Calculations with PET-OMAD-S in UPET supplied the Young's modulus, volume per atom and minimum optical phonon frequency shown for the 12 crystals of three elements in this table.

```
crystal,structure,Young's modulus (GPa),volume per atom (Å³),min. optical phonon at Γ (cm⁻¹)
Ba5Se4S,Immm,53.69,34.62,45.95
NaYBi6,P4/mmm,37.56,29.12,37.29
SiGe4Sn,P3m1,82.23,24.09,40.87
ZnHg3S4,Cm,48.43,23.62,21.47
ZnSnP2,I-42d,92.07,22.28,78.77
Ta4Si3Ge,Pmmm,182.00,15.66,-98.46
SrSb2O6,P-31m,115.74,14.56,119.17
WMo3Si8,Immm,383.62,13.30,179.38
Sc7InN8,C2/m,348.92,11.32,142.65
TaNb4C5,R-3m,356.01,11.01,83.08
SnSiO4,I4_1/amd,236.82,10.67,130.33
Ta3Nb5N8,Imm2,444.56,10.44,106.05
```

The Young's modulus and the volume per atom largely move against each other, and a smaller volume per atom is found mostly among the crystals whose Young's modulus is higher. Compare WMo3Si8 with SnSiO4. The former has the higher Young's modulus, 383.62 GPa against 236.82 GPa, but its volume per atom is larger, 13.30 Å³ against 10.67 Å³. A mean Young's modulus of 327.52 GPa is found for the 3 crystals that contain tantalum, compared with 155.45 GPa for all other entries. At 444.56 GPa, the Young's modulus of Ta3Nb5N8 is the highest listed, whereas that of NaYBi6, at 37.56 GPa, is the lowest.

The phonon frequencies below include negative entries, which by convention mark imaginary modes and indicate that this form of the structure is not stable.